Distance to the site's neighbours and change in volume per atom in iron-doped crystals

None of the numbers in this table were measured. They are the distance to the site's neighbours and change in volume per atom of 11 iron-doped crystals, computed with CHGNet 0.3.0+D3(BJ) in the chgnet package.

| crystal | crystal structure | defect | mean distance to neighbours (Å) | change in volume (%) |
|---|---|---|---|---|
| Ga4Te3S | P3m1 | Fe-doped, −2% biaxial strain in the (0001) plane, cell of 32 atoms | 2.4208 | -2.01 |
| Mo2SeS3 | Imm2 | Fe-doped, cell of 24 atoms | 2.4057 | -0.75 |
| WMo3Se3S5 | Pm | Fe-doped, cell of 24 atoms | 2.3871 | -0.74 |
| GaIn3As4 | P-43m | Fe-doped, cell of 32 atoms | 2.2960 | -1.22 |
| AlInAsP | P3m1 | Fe-doped, cell of 36 atoms | 2.1745 | -1.45 |
| KMnF3 | cubic perovskite | Fe-doped, cell of 40 atoms | 2.0889 | -0.71 |
| KNiF3 | cubic perovskite | Fe-doped, cell of 30 atoms | 2.0530 | 1.66 |
| BaSrTi2O6 | Pmm2 | Fe-doped, cell of 40 atoms | 2.0325 | 0.33 |
| Sr2NiWO6 | I4/m | Fe-doped, cell of 40 atoms | 2.0290 | 0.08 |
| Al5BN6 | R3 | Fe-doped, cell of 48 atoms | 1.9180 | 0.11 |
| MgVO3 | Cmcm | Fe-doped, cell of 40 atoms | 1.7460 | 0.22 |

The distance to the site's neighbours and the change in volume per atom are broadly linked in an inverse way, in that crystals with a larger distance to the site's neighbours mostly show a smaller change in volume per atom. The tendency does not hold everywhere. Compared with Fe-doped Al5BN6, Fe-doped KNiF3 has a larger distance to the site's neighbours (2.0530 Å against 1.9180 Å) but a larger change in volume per atom (1.66 % against 0.11 %). The 3 crystals that contain sulfur have a mean change in volume per atom of -1.17 %, while the rest average -0.12 %.